The table lists the surface energy and mean nearest-neighbour distance of 15 films that contain selenium, calculated with PBEsol in VASP 6.6.1.

| crystal | crystal structure | film | surface energy (J/m²) | mean nearest-neighbour distance (Å) |
|---|---|---|---|---|
| Hg2SeS(010) | Cm | 8.5 Å | 0.17 | 2.5202 |
| Bi2Sb2Te5Se(010) | Cm | 6.4 Å | 0.44 | 2.8576 |
| Ni6SiSe2(100) | I4mm | 7.1 Å | 1.45 | 2.2965 |
| Mg3TeSeS(11-20) | P3m1 | 6.4 Å | 0.45 | 2.4956 |
| LuSe(110) | rock salt | 3.9 Å | 0.99 | 2.6612 |
| NaNbSe2(11-20) | P6_3/mmc | 3.5 Å | 0.91 | 2.6486 |
| Bi2TeSe(11-20) | R-3m | 4.7 Å | 0.40 | 2.7436 |
| Cd3TeSeS(100) | Imm2 | 4.4 Å | 0.28 | 2.5426 |
| Cd4Te2SeS(010) | Cm | 6.6 Å | 0.30 | 2.5906 |
| OsSe2(010) | Pnnm | 14.9 Å | 1.40 | 2.4171 |
| PdPtSe4(010) | P2_1/c | 11.8 Å | 0.63 | 2.3877 |
| Sb4Te3Se3(010) | C2/m | 4.1 Å | 0.25 | 2.6348 |
| CaSe(001) | rock salt | 8.8 Å | 0.43 | 2.9003 |
| BeCd4Te3Se2(010) | Cm | 8.6 Å | 0.29 | 2.5176 |
| MgZn3SeS3(010) | Cm | 3.9 Å | 0.39 | 2.2767 |

No crystal in the table has a mean nearest-neighbour distance above that of CaSe(001), which is 2.9003 Å, and none has one below that of MgZn3SeS3(010), which is 2.2767 Å. The mean nearest-neighbour distance does not rise or fall with the surface energy in any consistent manner here.